The table below lists the volume per atom and effective hole mass of 18 crystals that contain tin, all calculated with SCAN in VASP.

| crystal | structure | volume per atom (Å³) | hole mass (mₑ) |
|---|---|---|---|
| HfSnO4 | P-4m2 | 11.2 | 1.73 |
| ZrGe2SnO8 | Cmmm | 10.9 | 1.56 |
| SnSiO4 | Pmn2_1 | 9.8 | 1.54 |
| Si2SnPbO8 | Cmmm | 10.3 | 1.47 |
| SnSiO4 | I4_1md | 9.9 | 1.40 |
| SiSn3O8 | Immm | 11.0 | 1.40 |
| Sr2SnO4 | I4/mmm | 14.8 | 1.38 |
| SiGeSn2O8 | Immm | 10.3 | 1.36 |
| SrAl2SnO6 | I-42m | 10.3 | 1.25 |
| MgAl2SnO6 | R32 | 9.4 | 0.74 |
| TiSnPb2O6 | P4/mmm | 12.8 | 0.50 |
| LaTaSn2O6 | Fm-3m | 15.8 | 0.47 |
| KSnAs | P6_3mc | 31.5 | 0.33 |
| ScAuSn | half-Heusler | 22.0 | 0.31 |
| Sc4Au4GeSn3 | P-43m | 21.4 | 0.28 |
| Ca3SnSe4 | Pmmm | 26.5 | 0.25 |
| Si5Sn | I-4m2 | 22.2 | 0.20 |
| ZnBeSn2As4 | I-42m | 23.6 | 0.09 |

The volume per atom and the effective hole mass tend to move in opposite directions here. Where the volume per atom is larger, the effective hole mass is usually smaller. A case that breaks the pattern is HfSnO4. Its volume per atom is larger than that of MgAl2SnO6 (11.2 Å³ vs. 9.4 Å³), and still its effective hole mass is larger, 1.73 mₑ against 0.74 mₑ for MgAl2SnO6.